For 13 crystals of space group Pmm2, the Young's modulus and Debye temperature were calculated with PET-OMat-S using UPET. The values are given below.

| crystal | Young's modulus (GPa) | elastic Debye temperature (K) |
|---|---|---|
| Zn3Ag3Sn2 | 27.8 | 138 |
| CuPdSnBi | 61.5 | 184 |
| In4BiSbP2 | 51.0 | 198 |
| TaAgIrMo | 151.8 | 256 |
| Ni2PtSi | 102.0 | 259 |
| Ti3Zn | 62.4 | 273 |
| PtIrSi2 | 157.4 | 293 |
| Co2NiAg | 130.4 | 326 |
| Al8SbAs7 | 94.9 | 366 |
| PtIrWMo | 391.3 | 389 |
| Co3Ni2Cu3 | 188.3 | 419 |
| Mn2CoNi | 235.5 | 494 |
| TiTaCN | 340.1 | 554 |

- Of all entries, TiTaCN has the highest Debye temperature, at 554 K, while Zn3Ag3Sn2 has the lowest Debye temperature, at 138 K.
- Debye temperature and Young's modulus follow each other loosely: the crystals with a higher Debye temperature are mostly those with a higher Young's modulus.
- An exception is found for Al8SbAs7 and TaAgIrMo: Al8SbAs7 has the higher Debye temperature of the two (366 K against 256 K), yet its Young's modulus is lower (94.9 GPa against 151.8 GPa).
- When only the 3 crystals that contain cobalt are considered, the mean Debye temperature is 413 K. The rest average 291 K.